The table contains 12 crystals that contain carbon. For each crystal it shows the density of states near the Fermi level and Debye temperature, calculated with PBE in GPAW.

| crystal | structure | DOS within 0.2 eV of the Fermi level (states/eV per atom) | elastic Debye temperature (K) |
|---|---|---|---|
| WC | zinc blende | 0.5 | 224.41 |
| W2SiC | P4/mmm | 0.6 | 349.48 |
| TaCrC2 | P4/mmm | 0.5 | 639.59 |
| Si4Ge3C | P-43m | 0.1 | 506.95 |
| Sc3AlC | Pm-3m | 0.2 | 644.58 |
| Ta2SiC | P4/mmm | 0.5 | 432.06 |
| Ge7C | P-43m | 0.1 | 366.85 |
| TaWC2 | P4/mmm | 0.4 | 554.24 |
| V2SiC | P4/mmm | 0.8 | 618.24 |
| NbVC2 | P4/mmm | 0.5 | 833.00 |
| Ta2SeC | P-6m2 | 0.2 | 446.24 |
| WC | rock salt | 0.5 | 502.71 |

NbVC2 has the highest Debye temperature, 833.00 K. WC (zinc blende) has the lowest, 224.41 K. There is no clear trend linking the density of states near the Fermi level to the Debye temperature in this set of crystals.